This table collects vdW-DF-C09 results for the minimum direct gaps of 6 crystals of space group C2/m that contain oxygen. I performed the calculations with SIESTA. The geometries come from an earlier relaxation with PBE, not from the method used for the properties. The column of mean atomic masses reflects only the composition given by each formula, not the calculations.

| crystal | mean atomic mass (u) | minimum direct gap (eV) |
|---|---|---|
| Mg3SnO4 | 32.0 | 1.627 |
| ScInO3 | 41.6 | 2.689 |
| Mg3CdO4 | 31.2 | 2.539 |
| CdSn2O3 | 66.3 | 1.604 |
| AlGaO3 | 28.9 | 2.966 |
| Mg3ZnO4 | 25.3 | 3.509 |

In general, the mean atomic mass is lower where the minimum direct gap is larger, although the trend is not strict. Compare ScInO3 and Mg3SnO4. The minimum direct gap of ScInO3 is larger (2.689 eV against 1.627 eV), but its mean atomic mass is higher (41.6 u against 32.0 u), contrary to the tendency. In terms of minimum direct gap, Mg3ZnO4 (3.509 eV) and CdSn2O3 (1.604 eV) mark the two ends of the set. For Mg3SnO4 and CdSn2O3, the mean atomic masses (32.0 u and 66.3 u) differ clearly, although the minimum direct gaps (1.627 eV and 1.604 eV) are nearly the same.